Computed defect formation energy and maximum shift of a host atom for point defects in crystals that contain germanium

The table covers 14 point defects in crystals that contain germanium. Their defect formation energy and maximum shift of a host atom were obtained from calculations with MACE-MPA-0 in MACE 0.3.16.

| crystal | crystal structure | defect | defect formation energy (eV) | max. shift of a host atom (Å) |
|---|---|---|---|---|
| SiGeSn2O8 | C2/m | Ge-on-Sn antisite, cell of 36 atoms | 0.0 | 0.1 |
| MgZnGe2O6 | R3 | Ge-on-Mg antisite, cell of 40 atoms | 4.7 | 0.0 |
| Si3Ge3Sn2 | Pm | Ge vacancy (next to 2 Ge and 2 Si), cell of 31 atoms | 0.8 | 2.3 |
| Y2MgGe2 | P4/mbm | Y vacancy, cell of 29 atoms | 2.8 | 0.1 |
| Si4Ge3C | Amm2 | C vacancy, cell of 31 atoms | 0.8 | 0.3 |
| SrPtGe3 | I4mm | Sr vacancy, cell of 24 atoms | 2.9 | 0.1 |
| GeC7 | P-43m | Ge vacancy, cell of 63 atoms | 0.0 | 0.1 |
| LaAlGe | P-6m2 | C interstitial, cell of 25 atoms | 0.5 | 0.2 |
| Ti3Co3Si2Ge | P-62m | Ti-on-Si antisite, cell of 27 atoms | 2.8 | 0.2 |
| Ge7Sn | Pmn2_1 | Ge vacancy (site 1 of 7), cell of 31 atoms | 1.3 | 1.8 |
| TiGe2SnO8 | Cmmm | O vacancy (next to 2 Ge and 1 Ti), cell of 23 atoms | 4.1 | 0.3 |
| Si2Ge | Cm | Si vacancy (site 3 of 8), cell of 23 atoms | 2.8 | 0.7 |
| FeGe | P6/mmm | Ge vacancy (site 1 of 2), cell of 35 atoms | 2.4 | 0.0 |
| SiGe2Pb3C6 | P31m | Pb vacancy, cell of 35 atoms | 2.5 | 0.3 |

No systematic dependence of the maximum shift of a host atom on the defect formation energy is apparent. Defect energies are for neutral defects, with atoms exchanged against the pure elements.